Listed here are 6 point defects in crystals that contain lanthanum with their substitution energy and gap between filled and empty levels. These are calculated values, obtained with PBEsol in CP2K 2026.2, not measurements.

| crystal | crystal structure | defect | substitution energy (eV) | gap between filled and empty levels (eV) |
|---|---|---|---|---|
| La2Zr2O7 | Fd-3m | Hf-doped, cell of 44 atoms | -0.72 | 3.927 |
| LaAlO3 | R-3c | V-doped, cell of 40 atoms | 5.37 | 1.308 |
| La2SeO2 | P-3m1 | Hf-doped, cell of 30 atoms | 1.59 | 0.000 |
| La2O3 | P-3m1 | Y-doped, cell of 30 atoms | -0.31 | 3.751 |
| LaGaO3 | Imma | Ti-doped, cell of 30 atoms | 3.37 | 0.201 |
| LaBN2 | P-1 | O-doped, cell of 24 atoms | -2.03 | 0.000 |

No clear connection between the substitution energy and the gap between filled and empty levels can be seen in these data.